# Product of resistivity and mean free path and Poisson's ratio of crystals that contain carbon

Here you will find 6 crystals that contain carbon, each with its product of resistivity and mean free path and Poisson's ratio as calculated in VASP at the LDA level.

```
crystal  structure  resistivity × mean free path (×10⁻¹⁶ Ω m²)  Poisson's ratio
ZrC      rock salt                                       30.56            0.211
HfC      rock salt                                       28.24            0.204
TiC      rock salt                                       24.07            0.217
WC         WC type                                       23.62            0.212
NbC      rock salt                                        7.10            0.221
TaC      rock salt                                        6.92            0.231
```

TaC has the highest Poisson's ratio in the table, at 0.231, and HfC the lowest, at 0.204. The product of resistivity and mean free path mostly falls as the Poisson's ratio rises. It does not hold for ZrC and HfC. Here the crystal with the higher Poisson's ratio, ZrC (0.211 against 0.204), is also the one whose product of resistivity and mean free path is larger (30.56 ×10⁻¹⁶ Ω m² against 28.24 ×10⁻¹⁶ Ω m²).